optB88-vdW calculations with CP2K were performed for 10 crystals of space group P-43m, and the resulting band gaps are given in the table. All calculations were carried out on structures previously relaxed with PBEsol. Mean atomic masses were obtained from the formulae rather than from the calculations.

| crystal | band gap (eV) | mean atomic mass (u) |
|---|---|---|
| Ga4Sb3P | 0.0 | 84.4 |
| Mg4AgAu3Sb4 | 0.0 | 106.9 |
| Hg4Te3Se | 0.0 | 158.0 |
| Mg4Ag3AuSb4 | 0.0 | 92.1 |
| GaIn3N4 | 0.0 | 58.8 |
| LuY3Pt4Sb4 | 0.3 | 142.4 |
| Zn4Te3Se | 1.0 | 90.4 |
| Rb4TiSe4 | 2.2 | 78.4 |
| Rb4HfSe4 | 2.5 | 92.9 |
| Rb4ZrSe4 | 2.6 | 83.2 |

In the series Rb4TiSe4 2.2 eV, Rb4ZrSe4 2.6 eV, Rb4HfSe4 2.5 eV, where a single element is replaced by the next member down its group, the band gap does not change monotonically. The band gaps are not ordered in any evident manner by the mean atomic masses. For the 3 crystals that contain rubidium, the band gap averages 2.4 eV, against 0.2 eV for all other entries.